Maximum shift of a host atom and density of states near the Fermi level of point defects in crystals that contain niobium

Here we compare 18 point defects in crystals that contain niobium. For each one the table gives the maximum shift of a host atom and density of states near the Fermi level. The values come from rev-vdW-DF2 calculations in VASP 6.6.1.

| crystal | crystal structure | defect | max. shift of a host atom (Å) | DOS within 0.4 eV of the Fermi level (states/eV per atom) |
|---|---|---|---|---|
| NbS2 | P6_3/mmc | Nb vacancy, cell of 23 atoms | 0.067 | 0.629 |
| NbFeSe4 | P-6m2 | Nb-on-Fe antisite, cell of 24 atoms | 0.153 | 0.608 |
| NbWTeS3 | P3m1 | W vacancy, +0.8% biaxial strain in the (0001) plane, cell of 23 atoms | 0.272 | 0.587 |
| NbSe2 | P6_3/mmc | Se vacancy, cell of 23 atoms | 0.427 | 0.585 |
| HfNbTe4 | P-6m2 | Cu interstitial, cell of 25 atoms | 0.184 | 0.570 |
| NbMoTe2Se2 | P-6m2 | Mo-on-Te antisite, cell of 24 atoms | 0.187 | 0.569 |
| Nb2WMoSe8 | Pmm2 | He interstitial, cell of 25 atoms | 0.133 | 0.506 |
| NbMoSe2S2 | P-6m2 | Mo-on-Se antisite, cell of 24 atoms | 0.233 | 0.463 |
| Nb2WMoS8 | Pmm2 | Mo-on-S antisite (site 4 of 4), cell of 24 atoms | 0.193 | 0.451 |
| NbWSe2S2 | P-6m2 | S-on-Se antisite, cell of 24 atoms | 0.026 | 0.391 |
| NbW2MoSe8 | Pmm2 | Se vacancy (next to 2 Mo and 1 W), cell of 23 atoms | 0.060 | 0.353 |
| NbWTe2S2 | P-6m2 | W-on-Te antisite, cell of 24 atoms | 0.070 | 0.345 |
| NbWSeS3 | P3m1 | W interstitial, cell of 25 atoms | 3.053 | 0.339 |
| NbWTe4 | P-6m2 | Nb-on-Te antisite (next to 3 Nb), cell of 24 atoms | 0.237 | 0.328 |
| NbBSe | R-3m | B vacancy, cell of 23 atoms | 0.072 | 0.318 |
| NbMo3Se8 | P-6m2 | Se vacancy (site 4 of 4), cell of 35 atoms | 0.084 | 0.302 |
| NbWMo2Se8 | P-6m2 | Se vacancy (site 3 of 4), cell of 35 atoms | 0.081 | 0.299 |
| NbMoTe4 | P-6m2 | Te vacancy (next to 3 Nb), cell of 23 atoms | 0.428 | 0.287 |

The Nb vacancy in NbS2 has the highest density of states near the Fermi level in the table, at 0.629 states/eV per atom. The Te vacancy in NbMoTe4 has the lowest, at 0.287 states/eV per atom. Compare the density of states near the Fermi level with the maximum shift of a host atom. No clear trend links them in this set. A similar density of states near the Fermi level does not mean a similar maximum shift of a host atom. The W-on-Te antisite in NbWTe2S2 has 0.345 states/eV per atom and the W interstitial in NbWSeS3 has 0.339 states/eV per atom, but the maximum shift of a host atom is 0.070 Å for the W-on-Te antisite in NbWTe2S2 and 3.053 Å for the W interstitial in NbWSeS3.